The table below lists the volume per atom and density of 9 crystals of two elements, as calculated with optB88-vdW in Quantum ESPRESSO.

```
crystal	structure	volume per atom (Å³)	density (g/cm³)
K3Bi	Fm-3m	38.992	3.474
Na3Bi	Fm-3m	27.543	4.189
ZrSe2	CdI2 type	25.761	5.354
SnP3	R-3m	21.902	4.011
Li3Bi	Fm-3m	18.848	5.062
ZrW2	cubic Laves	18.612	13.647
HfW2	cubic Laves	18.311	16.510
MgAg	CsCl type	18.238	6.017
W2Mo	I4/mmm	15.959	16.080
```

In general, the density is lower where the volume per atom is larger. Compare Na3Bi and SnP3: the volume per atom is larger for Na3Bi (27.543 Å³ against 21.902 Å³), whereas the density of Na3Bi is higher (4.189 g/cm³ against 4.011 g/cm³). This does not follow the tendency. Although Na3Bi has the larger volume per atom, it is the denser of the two, because its atoms are heavier on average: 69.49 u against 52.91 u for SnP3. A comparison of Li3Bi and ZrW2 shows that a similar volume per atom (18.848 Å³, 18.612 Å³) does not imply a similar density (5.062 g/cm³, 13.647 g/cm³).